## Worked example: band gaps for crystals that contain tellurium

Below are 9 crystals that contain tellurium. Their band gaps were computed at the PBE0@PBE level with GPAW. Before these calculations, all structures had been relaxed with PBE+D3(BJ). The calculations do not produce the mean atomic mass. That value is fixed by the composition of each crystal.

```
crystal      structure  band gap (eV)  mean atomic mass (u)
Bi3SbTe6          R-3m          0.931                   151
Bi3SbTe5Se          Cm          0.880                   147
Sb2Te3            Pnma          1.256                   125
BiSbTeSe2          R3m          1.156                   123
W4TeSe7           P3m1          1.737                   118
GaIn3Te2Se2         Cm          1.157                   103
Al3Ga5Te8         P3m1          1.456                    91
Ga2TeSe         P6_3mc          1.502                    87
MoTeS               Cm          1.730                    85
```

For W4TeSe7 the band gap is 1.737 eV, the largest value in the table. For Bi3SbTe5Se it is 0.880 eV, the smallest value. The band gap and the mean atomic mass are roughly opposed here. A larger band gap generally comes with a lower mean atomic mass. An example against the trend is W4TeSe7 compared with Al3Ga5Te8. With 1.737 eV against 1.456 eV, W4TeSe7 has the larger band gap. Its mean atomic mass, however, is higher: 118 u against 91 u.